## Crystals that contain tantalum: bulk modulus, shear modulus and formation energy

For this comparison I took 11 crystals that contain tantalum and calculated their bulk modulus, shear modulus and formation energy with PET-MAD-S 1.6, using UPET 0.3.1.

```
crystal             bulk modulus (GPa)  shear modulus (GPa)  formation energy (eV/atom)
Ta2W2CN3 (Fmm2)                 283.19                180.2                       -0.74
TaNbVC3 (P-3m1)                 243.46                156.3                       -0.66
TaNb2C3 (P-3m1)                 237.83                130.0                       -0.71
TaW2N3 (R32)                    311.54                148.1                       -0.56
TaW3Si3Ge (Pmm2)                196.07                 60.6                        0.11
TaAlRu (Amm2)                   195.90                 83.5                       -0.40
ZrTa3Si2 (Pmc2_1)               162.35                105.4                       -0.65
ScTaH2 (Pmmm)                   121.78                 67.0                       -0.31
Ti2Ta2Si3Ge (Pmmm)              143.84                 65.8                       -0.35
TaAl3 (I4/mmm)                  131.10                103.5                       -0.38
TaNbRu6 (P4/mmm)                240.85                 86.0                       -0.17
```

- The shear modulus and the formation energy largely move against each other: the higher the one, the lower the other, as a rule.
- The tendency does not hold for TaNbRu6 compared with Ti2Ta2Si3Ge. Although the shear modulus of TaNbRu6 is higher (86.0 GPa against 65.8 GPa), its formation energy, -0.17 eV/atom, is higher than the -0.35 eV/atom of Ti2Ta2Si3Ge.
- The 3 crystals that contain carbon have a mean formation energy of -0.70 eV/atom, the others one of -0.34 eV/atom.
- The formation energies range from -0.74 eV/atom for Ta2W2CN3 up to 0.11 eV/atom for TaW3Si3Ge.